For 9 crystals of space group Fdd2 I calculated the formation energy and mean nearest-neighbour distance with PBEsol, using GPAW. The results are in the table. The mean atomic mass in the table is not a calculated result. It follows from the formula.

| crystal | formation energy (eV/atom) | mean atomic mass (u) | mean nearest-neighbour distance (Å) |
|---|---|---|---|
| ZrSiN2F2 | -1.989 | 30.89 | 1.76 |
| ZrP2S6 | -0.695 | 38.39 | 2.09 |
| HfP2S6 | -0.694 | 48.09 | 2.09 |
| P2Se5 | 0.126 | 65.26 | 2.17 |
| NaBiS2 | -0.766 | 74.02 | 2.76 |
| TaNb2P3 | -1.089 | 76.61 | 2.52 |
| Sb2Se5 | -0.041 | 91.20 | 2.46 |
| SrSbBr | -0.970 | 96.43 | 3.03 |
| GePbAs2 | 0.053 | 107.42 | 2.57 |

On the whole, the mean atomic mass is higher where the mean nearest-neighbour distance is larger. One pair that does not fit is NaBiS2 (mean nearest-neighbour distance 2.76 Å, mean atomic mass 74.02 u) and Sb2Se5 (mean nearest-neighbour distance 2.46 Å, mean atomic mass 91.20 u). The mean nearest-neighbour distance of NaBiS2 is larger, and still its mean atomic mass is lower. Similar mean nearest-neighbour distance does not mean similar mean atomic mass here: TaNb2P3 (2.52 Å, 76.61 u) and GePbAs2 (2.57 Å, 107.42 u).